**Data for point defects in crystals that contain antimony: calculated outward shift of the neighbours, maximum shift of a host atom and defect formation energy**

The table below lists the outward shift of the neighbours, maximum shift of a host atom and defect formation energy of 10 point defects in crystals that contain antimony. All values were calculated with PET-OMAD-S in UPET 0.3.1.

```
crystal,crystal structure,defect,mean outward shift of neighbours (Å),max. shift of a host atom (Å),defect formation energy (eV)
La2SbTe3,P4/nmm,"Te vacancy (site 3 of 3), cell of 23 atoms",0.1,0.2,2.1
AlGaSbP,R3m,"P vacancy, cell of 27 atoms",-0.5,2.1,2.6
In2SbP,P3m1,"Sb-on-In antisite (next to 3 P and 1 Sb), cell of 36 atoms",0.1,0.2,1.3
In4SbAsP2,Pmm2,"As-on-P antisite, cell of 32 atoms",0.1,0.1,0.0
GaSb,wurtzite,"Ga vacancy, cell of 35 atoms",-0.4,0.4,1.7
AlInSbN,R3m,"In vacancy, cell of 27 atoms",0.5,0.5,1.3
AlGa2Sb2As,Imm2,"As-on-Sb antisite (next to 4 Ga), cell of 30 atoms",-0.1,0.1,-0.3
Al3In3Sb5As,Pm,"As-on-Sb antisite (site 4 of 5), cell of 24 atoms",-0.1,0.1,-0.3
Al2In3Sb4As,Cm,"Sb-on-In antisite (site 3 of 3), cell of 30 atoms",0.1,0.1,1.0
GaIn3Sb3P,Amm2,"Ga vacancy, cell of 31 atoms",-0.5,0.6,1.8
```

- The 4 crystals that contain arsenic have a mean defect formation energy of 0.1 eV. For the others the mean is 1.8 eV.
- The maximum shift of a host atom and the defect formation energy tend to go together here. Where the maximum shift of a host atom is larger, the defect formation energy is mostly higher as well.
- One exception is the In vacancy in AlInSbN. Its maximum shift of a host atom is larger than that of the Te vacancy in La2SbTe3 (0.5 Å against 0.2 Å), yet its defect formation energy is lower (1.3 eV against 2.1 eV).